## Films with (110) faces: ionisation energy, minimum direct gap and electron affinity

Below, 8 films with (110) faces are compared by their ionisation energy, minimum direct gap and electron affinity. Every entry is a calculated result, obtained with LDA in CP2K. Structural relaxation preceded these calculations and was done with HSE06.

| crystal | crystal structure | film | ionisation energy (eV) | minimum direct gap (eV) | electron affinity (eV) |
|---|---|---|---|---|---|
| SnO2(110) | Pbcn | 11.0 Å | 7.50 | 0.994 | 6.51 |
| Bi2SeO6(110) | Ccce | 8.0 Å | 6.93 | 2.514 | 4.42 |
| HC2N3(110) | Cmc2_1 | 3.9 Å | 6.73 | 2.763 | 4.07 |
| MgHgTe2(110) | I-42d | 6.8 Å | 5.50 | 1.528 | 3.97 |
| GaAlSb2(110) | I-42d | 4.3 Å | 5.16 | 1.393 | 3.96 |
| HgZnTe2(110) | I-42d | 6.7 Å | 5.26 | 1.299 | 3.96 |
| GeSn4Te5(110) | I4 | 13.9 Å | 4.78 | 0.900 | 3.91 |
| La2SeNF(110) | C2/m | 15.1 Å | 4.54 | 2.050 | 2.55 |

Crystals with a larger electron affinity tend to have a higher ionisation energy as well. The mean ionisation energy is 5.18 eV for the 3 crystals that contain tellurium. It is 6.17 eV for all other crystals in the table. The ionisation energy ranges from 4.54 eV for La2SeNF(110) to 7.50 eV for SnO2(110).